Computed band gap and effective electron mass of crystals that contain oxygen

The table lists 10 crystals that contain oxygen with their band gap and effective electron mass, calculated with RPBE in SIESTA. Before these calculations, the crystal structures had been relaxed with r2SCAN. Unlike the other columns, the mean atomic mass comes directly from the formula, not from the calculations.

```
crystal    structure  band gap (eV)  electron mass (mₑ)  mean atomic mass (u)
In2O3         P3_121          0.409                0.13                    56
MgZn4CdO6         Cm          0.974                0.18                    41
HfAl2SnO6     P4/mmm          1.603                0.50                    45
LaTiNO2         Pmma          0.827                0.47                    47
LaHfNO2         Pmma          1.416                0.59                    73
ScTa2InO8         P2          3.611                1.37                    54
LaYSc2O6       P-3m1          3.316                0.98                    41
SiGe2SnO8       C2/c          1.827                0.28                    35
La2YAlO6        P2_1          4.301                0.62                    49
NaCuO         I4/mmm          1.356                0.63                    34
```

- ScTa2InO8 has the largest effective electron mass in the table, 1.37 mₑ, and In2O3 the smallest, 0.13 mₑ.
- The band gap and the effective electron mass tend to rise together: a larger band gap usually means a larger effective electron mass.
- For SiGe2SnO8 and NaCuO, the band gap is 1.827 eV and 1.356 eV, and the effective electron mass is 0.28 mₑ and 0.63 mₑ. Here the crystal with the larger band gap has the smaller effective electron mass, against the tendency.
- La2YAlO6 and LaYSc2O6 also do not follow the rule. Judged by band gap, La2YAlO6 ranks above LaYSc2O6 (4.301 eV against 3.316 eV), whereas its effective electron mass is smaller than that of LaYSc2O6, at 0.62 mₑ compared with 0.98 mₑ.